We start with 15 point defects in crystals that contain oxygen. Their maximum atomic spin moment and maximum gap near the Fermi level were calculated with rev-vdW-DF2 in VASP 6.6.1, and the table shows the results. Keep in mind that a different method, r2SCAN, was used to relax the crystal structures before these calculations were done.

| crystal | crystal structure | defect | max. spin moment of an atom (μB) | max. gap near the Fermi level (eV) |
|---|---|---|---|---|
| La3SO3 | R-3 | Sb-doped, cell of 28 atoms | 0.0 | 0.4 |
| SnPb3O6 | R-3 | 16.7% In | 0.1 | 0.9 |
| SiO2 | I-42d | Ga-doped, cell of 48 atoms | 0.1 | 5.4 |
| AlAgO2 | R-3m | Hg-doped, cell of 28 atoms | 0.1 | 1.1 |
| CaSnO3 | R-3 | 25% Ga | 0.1 | 3.2 |
| Ag3SeNO3 | R3c | P-doped, cell of 32 atoms | 0.2 | 0.7 |
| Sn2O3 | – | Bi-doped, sheet, cell of 30 atoms | 0.2 | 2.1 |
| CaSeO4 | I4_1/a | Ca vacancy, cell of 23 atoms | 0.3 | 3.4 |
| TiZnO3 | R-3 | In-doped, cell of 40 atoms | 0.3 | 3.0 |
| MgZn2O3 | P3m1 | Ag-doped, cell of 48 atoms | 0.3 | 0.9 |
| BaZrO3 | cubic perovskite | P-doped, cell of 40 atoms | 0.3 | 1.4 |
| Y2Zr2O7 | Fd-3m | Zr vacancy, cell of 43 atoms | 0.5 | 2.2 |
| CaO | rock salt | Ge-doped, cell of 54 atoms | 0.7 | 1.5 |
| LiTaO3 | R3c | Pd-doped, cell of 40 atoms | 0.7 | 1.2 |
| Ca2SnO4 | Pbam | C-doped, cell of 56 atoms | 0.8 | 1.0 |

Ga-doped SiO2 stands out with the largest maximum gap near the Fermi level in the table (5.4 eV), while the smallest maximum gap near the Fermi level belongs to Sb-doped La3SO3 (0.4 eV). We looked for a connection between maximum atomic spin moment and maximum gap near the Fermi level in these data but found none that is clear.